# Calculated formation energy, mean nearest-neighbour distance and maximum zone-centre phonon frequency without LO shift of crystals that contain germanium

Calculated values of formation energy, mean nearest-neighbour distance and maximum zone-centre phonon frequency without LO shift follow for 15 crystals that contain germanium. Method: PBE. Program: unnamed code.

| crystal | structure | formation energy (eV/atom) | mean nearest-neighbour distance (Å) | max. phonon at Γ, no LO shift (cm⁻¹) |
|---|---|---|---|---|
| K2GeAs2 | Ibam | -0.406 | 2.87 | 256.39 |
| CaMgGeSe3 | P-6 | -0.892 | 2.70 | 205.47 |
| Mn2HgGe | Pmmm | 0.213 | 2.68 | 218.92 |
| PtGe2 | Pnnm | -0.341 | 2.54 | 238.32 |
| SiGeSn | Cm | 0.082 | 2.50 | 376.80 |
| Si2Ge3Pb | Cm | 0.171 | 2.47 | 371.90 |
| Pt2SiGe | Pmc2_1 | -0.552 | 2.45 | 370.25 |
| SiGe | R-3m | 0.023 | 2.42 | 468.88 |
| Si9Ge5 | R3m | 0.021 | 2.39 | 482.01 |
| Ni4Si3Ge | R3 | -0.324 | 2.38 | 353.19 |
| Si5GeP8 | Pm | 0.022 | 2.25 | 527.87 |
| Hf5GeN8 | Pm | -1.191 | 2.01 | 851.95 |
| Ge3PbO8 | Cmmm | -1.311 | 1.94 | 743.63 |
| ZrGeO4 | P2/c | -2.400 | 1.93 | 805.49 |
| MgGeN2 | R3m | -0.336 | 1.89 | 797.78 |

The mean nearest-neighbour distance ranges from 1.89 Å for MgGeN2 to 2.87 Å for K2GeAs2. A higher maximum zone-centre phonon frequency without LO shift tends to go with a smaller mean nearest-neighbour distance, though not in every case. One exception: SiGeSn has a higher maximum zone-centre phonon frequency without LO shift than Ni4Si3Ge, 376.80 cm⁻¹ against 353.19 cm⁻¹, but a larger mean nearest-neighbour distance, 2.50 Å against 2.38 Å.